**A look at volume per atom and density in crystals that contain nickel**

Calculations with SevenNet-0, run in SevenNet, supplied the volume per atom and density of the 9 crystals that contain nickel collected in the table below. The mean atomic mass shown alongside follows from the formula alone and is not a calculated result.

| crystal | volume per atom (Å³) | mean atomic mass (u) | density (g/cm³) |
|---|---|---|---|
| Mg2Ni (P6_222) | 17.075 | 36 | 3.478 |
| Ca2VNiO6 (P4/mmm) | 11.107 | 29 | 4.273 |
| Li2NiCuO4 (Imma) | 8.995 | 25 | 4.618 |
| LiNiO2 (P4/mmm) | 8.458 | 24 | 4.792 |
| NiSnSb2 (R3m) | 28.757 | 105 | 6.077 |
| NiRuSiGe (Pmn2_1) | 13.808 | 65 | 7.831 |
| CrNi3 (P-6m2) | 10.981 | 57 | 8.623 |
| CoNiCuRu (I-4m2) | 11.863 | 71 | 9.877 |
| Co3NiPd4 (R-3m) | 13.426 | 83 | 10.222 |

The volume per atom spans a range from 8.458 Å³ for LiNiO2 up to 28.757 Å³ for NiSnSb2. There is a general trend linking the two properties. Crystals whose mean atomic mass is higher mostly have a volume per atom that is larger too. The comparison between CoNiCuRu and Mg2Ni breaks the pattern. The mean atomic mass is 71 u for CoNiCuRu and 36 u for Mg2Ni, but the volume per atom of CoNiCuRu, 11.863 Å³, is smaller than the 17.075 Å³ found for Mg2Ni. Among the 3 entries that contain oxygen, the mean volume per atom is 9.520 Å³, while for the others it is 15.985 Å³.